For 21 films that contain cadmium, the ionisation energy and mean nearest-neighbour distance were calculated with r2SCAN. The program used was the unnamed code. The table below shows the results.

| crystal | crystal structure | film | ionisation energy (eV) | mean nearest-neighbour distance (Å) |
|---|---|---|---|---|
| CdGeN2(010) | Pna2_1 | 13.7 Å | 5.906 | 1.929 |
| MgCd2O3(11-20) | P3m1 | 7.0 Å | 5.743 | 2.019 |
| HfCdO3(11-20) | R3c | 5.5 Å | 6.167 | 2.029 |
| Be4CdSe2S3(11-20) | R3m | 5.4 Å | 6.379 | 2.115 |
| ZnCdSeS(11-20) | R3m | 6.0 Å | 6.065 | 2.412 |
| Zn2CdSe3(10-10) | P6_3mc | 7.1 Å | 5.828 | 2.435 |
| Zn3Cd3TeSe3S2(10-10) | P31m | 18.9 Å | 5.843 | 2.438 |
| CdHgS2(100) | Pna2_1 | 3.6 Å | 5.737 | 2.459 |
| CdS(10-10) | wurtzite | 14.6 Å | 6.195 | 2.499 |
| BaCdPF(100) | P4/nmm | 6.6 Å | 3.766 | 2.555 |
| Ga4CdBi4S(010) | R3m | 4.4 Å | 4.721 | 2.592 |
| Cd2SeS(110) | – | 8 Å, S at the surface | 5.435 | 2.593 |
| Zn2CdTe3(100) | I-4m2 | 4.4 Å | 5.530 | 2.605 |
| ZnCdTe2(010) | Cm | 11.1 Å | 5.465 | 2.666 |
| ZnCd4Te4Se(100) | I-4m2 | 9.0 Å | 5.548 | 2.689 |
| CsCd4P3(11-20) | R-3m | 8.7 Å | 4.151 | 2.692 |
| Mg2CdHgTe4(11-20) | P3m1 | 4.6 Å | 5.799 | 2.739 |
| CdSn4Se5(100) | I4/m | 14.0 Å | 4.330 | 2.743 |
| HgCdTe2(11-20) | P3m1 | 9.2 Å | 5.451 | 2.783 |
| CdTe(11-20) | wurtzite | 11.7 Å | 5.625 | 2.796 |
| CdSb(001) | Pbca | 8.7 Å | 4.660 | 2.805 |

Be4CdSe2S3(11-20) has the highest ionisation energy, 6.379 eV. BaCdPF(100) has the lowest, 3.766 eV. The mean nearest-neighbour distance and the ionisation energy tend to move in opposite directions: a larger mean nearest-neighbour distance usually goes with a lower ionisation energy.

CdTe(11-20) and BaCdPF(100) do not follow this tendency. CdTe(11-20) has the larger mean nearest-neighbour distance (2.796 Å against 2.555 Å), but its ionisation energy is higher (5.625 eV against 3.766 eV). For Mg2CdHgTe4(11-20) and CdSn4Se5(100), the mean nearest-neighbour distance is 2.739 Å and 2.743 Å, respectively, which is nearly the same. The ionisation energy is 5.799 eV and 4.330 eV, which is clearly different.